### Table of density of states near the Fermi level and maximum atomic spin moment for crystals that contain chromium

VASP was used to calculate density of states near the Fermi level and maximum atomic spin moment at the optB88-vdW level for 6 crystals that contain chromium, and the table reports the values obtained. Structures used in these calculations had been relaxed with PBEsol. Mean atomic masses are obtained from the formulas, not from the calculations.

```
crystal   structure  DOS within 0.2 eV of the Fermi level (states/eV per atom)  max. spin moment of an atom (μB)  mean atomic mass (u)
CrFeSb2       P-3m1                                                       0.76                               2.6                    88
CrAu7         Fm-3m                                                       0.31                               3.8                   179
NbCrCN          R3m                                                       0.38                               2.0                    43
CrGe2Se3       Immm                                                       0.27                               3.6                    72
CrFeAs2       P-3m1                                                       0.59                               2.3                    64
CrFeBi2       P-3m1                                                       1.29                               2.9                   131
```

In general, where the mean atomic mass is higher, the maximum atomic spin moment is larger too. Compare CrFeSb2 (mean atomic mass 88 u, maximum atomic spin moment 2.6 μB) with CrGe2Se3 (mean atomic mass 72 u, maximum atomic spin moment 3.6 μB). Here the crystal with the higher mean atomic mass has the smaller maximum atomic spin moment.